Ionisation energy and band gap for a set of films with (100) faces

The table lists the ionisation energy and band gap of 12 films with (100) faces, calculated with PBE in CP2K. All structures were first relaxed with PBEsol, a method other than the one used here.

| crystal | crystal structure | film | ionisation energy (eV) | band gap (eV) |
|---|---|---|---|---|
| BaZnAsF(100) | P4/nmm | 6.3 Å | 3.479 | 0.66 |
| AlGaInSb3(100) | Imm2 | 8.9 Å | 4.626 | 0.67 |
| In2O3(100) | Pbcn | 16.0 Å | 5.930 | 0.95 |
| AlGa4As5(100) | Imm2 | 8.1 Å | 4.989 | 1.02 |
| LaCuSeO(100) | P4/nmm | 4.0 Å | 3.973 | 1.21 |
| WO3(100) | P4/ncc | 10.5 Å | 8.672 | 1.46 |
| Cd2PbS3(100) | Imm2 | 6.3 Å | 5.040 | 1.56 |
| TiO2(100) | rutile | 11.5 Å | 7.606 | 2.02 |
| Sr2HfSnO6(100) | I4/m | 11.4 Å | 6.135 | 2.64 |
| AlGaO3(100) | C2/m | 5.8 Å | 6.883 | 3.12 |
| SrBrF(100) | P4/nmm | 6.3 Å | 5.557 | 3.87 |
| ZrTiO4(100) | C2 | 4.9 Å | 8.003 | 3.88 |

On the whole, the ionisation energy and the band gap rise together, with a higher ionisation energy mostly matching a larger band gap. WO3(100) and SrBrF(100) run against this tendency. WO3(100) has the higher ionisation energy of the two (8.672 eV against 5.557 eV), yet its band gap is smaller (1.46 eV against 3.87 eV).